## Computed ionisation energy, minimum direct gap and electron affinity of films that contain tellurium

Here we look at 9 films that contain tellurium. For each one the table gives ionisation energy, minimum direct gap and electron affinity, calculated with PBEsol+D3(BJ) using GPAW. The crystal structures were relaxed beforehand with r2SCAN, a different method from the one used for these values.

| crystal | crystal structure | film | ionisation energy (eV) | minimum direct gap (eV) | electron affinity (eV) |
|---|---|---|---|---|---|
| ZnHgTeSe(11-20) | P3m1 | 12.9 Å | 5.3 | 0.692 | 4.622 |
| Cd3Te2Se(010) | Imm2 | 20.2 Å | 5.3 | 0.861 | 4.466 |
| Cd2TeSe(100) | P4/nmm | 8.3 Å | 4.9 | 0.907 | 3.943 |
| B2Te5(100) | I4/m | 7.6 Å | 4.7 | 0.873 | 3.835 |
| Ag4TeSe(010) | Pc | 4.3 Å | 5.1 | 1.445 | 3.716 |
| MgHg2Te2S(11-20) | P3m1 | 4.5 Å | 5.5 | 1.824 | 3.668 |
| Zn2TeSe(11-20) | P3m1 | 8.4 Å | 5.6 | 1.897 | 3.656 |
| Mg2Zn4Te3S3(010) | Cm | 6.2 Å | 5.9 | 2.571 | 3.481 |
| MgTe(110) | rock salt | 4.2 Å | 5.0 | 1.544 | 3.449 |

The electron affinity is largest for ZnHgTeSe(11-20) (4.622 eV) and smallest for MgTe(110) (3.449 eV). For most crystals here, the electron affinity and the minimum direct gap change in opposite directions. A larger electron affinity usually comes with a smaller minimum direct gap.

The tendency does not hold everywhere. Take Zn2TeSe(11-20) and MgTe(110). The electron affinity of Zn2TeSe(11-20) is 3.656 eV and that of MgTe(110) is 3.449 eV, so Zn2TeSe(11-20) has the larger electron affinity. Even so, the minimum direct gap of Zn2TeSe(11-20) is larger than that of MgTe(110), 1.897 eV compared with 1.544 eV. For the electron affinity, a mean of 3.533 eV holds for the 3 crystals that contain magnesium, and a mean of 4.040 eV for the others. Mg2Zn4Te3S3(010) has an electron affinity of 3.481 eV and MgTe(110) one of 3.449 eV, so the two are nearly equal in this respect. Their minimum direct gap tells a different story: 2.571 eV for Mg2Zn4Te3S3(010), 1.544 eV for MgTe(110).